This entry collects 12 arsenic vacancies. For each one I list the outward shift of the neighbours and defect formation energy, calculated in MACE 0.3.16 at the MACE-MPA-0 level.

```
crystal     crystal structure                                                defect  mean outward shift of neighbours (Å)  defect formation energy (eV)
In7As5P2                  R3m            As vacancy (site 2 of 5), cell of 41 atoms                                -0.483                          1.98
Ga5As2P3                  R3m            As vacancy (site 2 of 2), cell of 29 atoms                                -0.447                          2.46
Ga5In2As7                  Cm            As vacancy (site 2 of 7), cell of 27 atoms                                -0.421                          2.35
Al4SbAs2P                 R3m            As vacancy (site 1 of 2), cell of 31 atoms                                -0.402                          3.26
AlGa5As6                 P3m1            As vacancy (site 2 of 6), cell of 35 atoms                                -0.373                          2.87
Al2GaB2As5               Imm2   As vacancy (next to 2 B and 2 Ga), cell of 49 atoms                                -0.094                          2.02
Al3Sb2As                P-4m2                          As vacancy, cell of 23 atoms                                -0.070                          3.02
TaNb7As2P6                 Cm           As vacancy (next to 6 Nb), cell of 31 atoms                                 0.009                          2.83
NaSrAs                  P-62m  As vacancy (next to 6 Na and 3 Sr), cell of 26 atoms                                 0.023                          3.23
ThSc3As4                Pm-3m  As vacancy (next to 4 Sc and 2 Th), cell of 31 atoms                                 0.063                          3.18
NiAs                NiAs type                          As vacancy, cell of 31 atoms                                 0.113                          1.11
LaAs                rock salt                          As vacancy, cell of 53 atoms                                 0.160                          2.67
```

Sorting by the outward shift of the neighbours does not bring the defect formation energy into any recognisable order. The As vacancy in Al4SbAs2P has the highest defect formation energy in the table (3.26 eV), and the As vacancy in NiAs has the lowest defect formation energy (1.11 eV). These are neutral defects, and their energies assume atoms are exchanged with the pure elements.